## Band gap, formation energy and mean nearest-neighbour distance across crystals of space group R3m

This brief covers 8 crystals of space group R3m. The band gap, formation energy and mean nearest-neighbour distance in the table come from my r2SCAN+D3(BJ) calculations in VASP. The mean atomic mass needs no calculation. It is fixed by the formula.

| crystal | band gap (eV) | formation energy (eV/atom) | mean nearest-neighbour distance (Å) | mean atomic mass (u) |
|---|---|---|---|---|
| Mg2PBr | 0.8 | -0.940 | 2.476 | 40 |
| GaAuTeSe | 0.0 | -0.133 | 2.520 | 118 |
| Al2O3 | 5.2 | -3.304 | 1.857 | 20 |
| NbSeS | 0.0 | -1.126 | 2.512 | 68 |
| HgSnSe2 | 0.4 | -0.204 | 2.676 | 119 |
| Rb3KSe2Br6Cl6 | 2.3 | -1.300 | 2.704 | 64 |
| AgBiPCl | 0.8 | -0.290 | 2.714 | 96 |
| MoS2 | 1.0 | -1.055 | 2.400 | 53 |

Where the mean atomic mass is higher, the mean nearest-neighbour distance is usually larger too. Compare GaAuTeSe with Rb3KSe2Br6Cl6: GaAuTeSe has the higher mean atomic mass (118 u versus 64 u), but a mean nearest-neighbour distance (2.520 Å) that is smaller than that of Rb3KSe2Br6Cl6 (2.704 Å). A second exception: HgSnSe2 has the higher mean atomic mass (119 u against 96 u for AgBiPCl), yet its mean nearest-neighbour distance is smaller (2.676 Å against 2.714 Å).